### Computed mean nearest-neighbour distance, density and formation energy of crystals of space group I4/mmm that contain antimony

Here are mean nearest-neighbour distance, density and formation energy for 17 crystals of space group I4/mmm that contain antimony. The calculations used r2SCAN and were carried out in VASP 6.6.1. The column of mean atomic mass comes from the chemical formula alone.

| crystal | mean nearest-neighbour distance (Å) | mean atomic mass (u) | density (g/cm³) | formation energy (eV/atom) |
|---|---|---|---|---|
| Sr4Sb2O | 2.8609 | 87 | 4.70 | −1.83 |
| Ba2Sb | 3.5765 | 132 | 5.04 | −1.09 |
| Ba4Sb2O | 3.0317 | 116 | 5.26 | −1.80 |
| Sr2Ti2Sb2OF2 | 2.4280 | 63 | 5.32 | −2.48 |
| BaBe2Sb2 | 2.7547 | 80 | 5.40 | −0.44 |
| Sb2TeS2 | 2.8553 | 87 | 5.63 | −0.01 |
| La2SbO2 | 2.6259 | 86 | 6.23 | −3.01 |
| La2Sb | 3.3269 | 133 | 6.70 | −1.08 |
| Ag2Sb2TeSe3 | 2.8668 | 103 | 6.95 | −0.12 |
| Sb2SeO2 | 2.4348 | 71 | 6.98 | −0.93 |
| Ag2Sb2Te3Se | 2.9737 | 115 | 7.09 | −0.06 |
| BaCaPd4Sb4 | 2.8691 | 109 | 7.39 | −0.70 |
| BaRh2Sb2 | 2.7969 | 117 | 7.79 | −0.78 |
| InAg4Sn2Sb | 2.8498 | 113 | 7.95 | 0.21 |
| HgSb3 | 3.2644 | 141 | 8.78 | 0.32 |
| InAu3Sb2 | 2.7801 | 158 | 11.33 | −0.11 |
| InAu4Sn2Sb | 2.8231 | 158 | 11.37 | −0.11 |

Crystals with a higher formation energy mostly have a higher density as well. Compare Sb2TeS2 with BaRh2Sb2. The formation energy of Sb2TeS2, −0.01 eV/atom, is higher than the −0.78 eV/atom of BaRh2Sb2. The density of Sb2TeS2, 5.63 g/cm³, is lower than the 7.79 g/cm³ of BaRh2Sb2. This goes against the tendency. Ba2Sb and La2SbO2 likewise break the pattern. The formation energy is higher for Ba2Sb (−1.09 eV/atom) than for La2SbO2 (−3.01 eV/atom). The density of Ba2Sb (5.04 g/cm³) is still lower than that of La2SbO2 (6.23 g/cm³). The density ranges from 4.70 g/cm³ for Sr4Sb2O to 11.37 g/cm³ for InAu4Sn2Sb. The mean density is 10.22 g/cm³ for the 3 crystals that contain indium. For the remaining crystals it is 6.38 g/cm³.